**Computed electron affinity and minimum direct gap across films that contain oxygen**

This entry collects 10 films that contain oxygen. For each one, the electron affinity and minimum direct gap were calculated with PBE+D3(BJ), and the runs were done in CP2K. Be aware that the structures were not relaxed with the same method. The relaxation was done earlier with PBE.

```
crystal,crystal structure,film,electron affinity (eV),minimum direct gap (eV)
KBrO3(11-20),R3m,6.0 Å,2.20,4.59
CsLiTeO4(100),I-4,9.1 Å,4.04,2.67
La4S5O(010),Cm,8.6 Å,2.03,2.32
Mg3Zn2O5(010),Immm,4.3 Å,2.95,2.27
MgZnO2(11-20),P3m1,9.9 Å,3.69,2.06
MgZn2O3(11-20),P3m1,4.9 Å,3.82,1.95
Na2HgO2(110),–,"7 Å, Hg at the surface",2.91,1.91
MgZn5O6(10-10),P31m,4.9 Å,4.35,1.90
Mg3ZnO4(010),C2/m,7.6 Å,3.40,1.19
Na6Ca2HgO6(110),–,"7 Å, Ca at the surface",1.68,0.77
```

The largest electron affinity in the table belongs to MgZn5O6(10-10), at 4.35 eV. At the other end, Na6Ca2HgO6(110) has the smallest electron affinity, at 1.68 eV. Knowing the electron affinity of a crystal here tells you little about its minimum direct gap, because the two do not track each other in any clear way. A mean electron affinity of 3.64 eV is found for the 5 crystals that contain zinc, against 2.57 eV for the remaining ones.